### Density and volume per atom across crystals that contain tin, computed values

This report covers 14 crystals that contain tin. Their density and volume per atom were obtained from PBE calculations carried out with VASP 6.6.1. The mean atomic mass is not a calculated property here. It is taken straight from the composition given by the formula.

```
crystal           mean atomic mass (u)  density (g/cm³)  volume per atom (Å³)
Si2Sn (P-6m2)                     58.3             4.64                 20.86
SnH2 (I4_1/amd)                   40.2             4.70                 14.22
Ca2Sn2N (P4/mmm)                  66.3             4.88                 22.58
SnAs2Se (P1)                      86.9             5.10                 28.29
SnH2 (C2/m)                       40.2             5.35                 12.48
BeSn (Fd-3m)                      63.9             5.55                 19.12
SnO2 (Pm)                         50.2             5.74                 14.53
CuSn3 (P6/mmm)                   104.9             5.96                 29.24
In2SnTe2 (P-3m1)                 120.7             5.96                 33.63
ZnSnN (P1)                        66.0             6.28                 17.45
Sn4AsSe (P4mm)                   104.8             6.41                 27.13
Sn3C (Fm-3m)                      92.0             6.93                 22.05
TaSnBr (Pmmm)                    126.5             7.82                 26.88
RuSn (WC type)                   109.9            10.17                 17.94
```

Most crystals with a larger volume per atom also show a higher mean atomic mass, but this holds as a tendency rather than a rule. Compare Ca2Sn2N with RuSn. Although Ca2Sn2N has a larger volume per atom (22.58 Å³ versus 17.94 Å³), its mean atomic mass is lower (66.3 u versus 109.9 u). A further exception is CuSn3 compared with TaSnBr: CuSn3 has the larger volume per atom (29.24 Å³ against 26.88 Å³), yet its mean atomic mass is lower (104.9 u against 126.5 u). The volume per atom spans the range from 12.48 Å³ for SnH2 (C2/m) to 33.63 Å³ for In2SnTe2.